The 17 crystals that contain oxygen in the table are listed with their maximum atomic spin moment and mean nearest-neighbour distance. These were obtained from calculations with PBE in SIESTA.

```
crystal,max. spin moment of an atom (μB),mean nearest-neighbour distance (Å)
NbVO4 (Cmmm),1.6,2.00
Ba2FeSnO6 (P4/mmm),3.1,2.16
FeAgSeO (R3m),3.5,2.36
NaNiO2 (P6_3/mmc),0.8,2.02
ZrMnO3 (R3c),4.5,2.07
Ca2RuSnO6 (I4/m),1.4,2.10
Co2SO (R-3m),2.0,2.21
Sr2NiIrO6 (I4/m),1.7,2.09
NiAgO2 (P6_3/mmc),0.7,2.00
Li3AlNi3O8 (R-3m),0.5,1.96
NiAuO2 (P6_3/mmc),0.8,2.00
Ca2TaRuO6 (P4/mmm),0.8,2.10
Ca2VPtO6 (C2/m),0.9,2.05
ZnCuO2 (P-6m2),0.1,2.02
MnCdO2 (Pmmm),4.5,2.32
MnO (rock salt),4.5,2.24
TiNiO3 (R-3),1.5,1.92
```

The 3 crystals that contain manganese have a mean maximum atomic spin moment of 4.5 μB. The others have a mean of 1.4 μB. A larger mean nearest-neighbour distance generally goes with a larger maximum atomic spin moment. ZnCuO2 and TiNiO3 run against this tendency. ZnCuO2 has the larger mean nearest-neighbour distance, 2.02 Å against 1.92 Å, but its maximum atomic spin moment, 0.1 μB, is smaller than the 1.5 μB of TiNiO3.